Band gap on the k-point mesh and net spin moment per atom for a set of crystals that contain barium

Below are the band gap on the k-point mesh and net spin moment per atom of 11 crystals that contain barium. The values are results of r2SCAN calculations carried out with VASP. The calculations used crystal structures relaxed with PBE+U. Zero stands for any gap under 0.1 eV. The mean atomic mass depends only on the formula and is therefore not a calculated result.

| crystal | structure | gap on the k-point mesh (eV) | mean atomic mass (u) | net moment per atom (μB) |
|---|---|---|---|---|
| BaV3CoO8 | R-3m | 0.29 | 36.70 | 0.5 |
| BaFe2P2O8 | P-1 | 1.15 | 33.77 | 0.0 |
| Ba5Cr4CoO14 | P-3m1 | 0.00 | 49.06 | 0.4 |
| BaMn4Co3O12 | Im-3 | 0.00 | 36.29 | 1.1 |
| Ba2Cr2O5 | Pbam | 0.50 | 50.96 | 0.0 |
| Ba4VFeO8 | Cmmm | 0.77 | 56.01 | 0.0 |
| RbBaMnO3 | Cmce | 0.00 | 54.29 | 0.7 |
| Ba4NbV6O16 | I-43m | 0.00 | 44.59 | 0.4 |
| Ba3CoRu2O9 | P-3m1 | 0.00 | 54.47 | 0.3 |
| Ba2YMn3O8 | P4/mmm | 0.00 | 46.88 | 0.9 |
| BaCr2Si2O8 | P-3m1 | 1.39 | 32.73 | 0.0 |

For most crystals in the table, a larger band gap on the k-point mesh corresponds to a smaller net spin moment per atom. BaV3CoO8 has a larger band gap on the k-point mesh than Ba3CoRu2O9 (0.29 eV against 0.00 eV), but its net spin moment per atom is larger (0.5 μB against 0.3 μB). The mean net spin moment per atom is 0.9 μB for the 3 crystals that contain manganese and 0.2 μB for all other crystals in the table.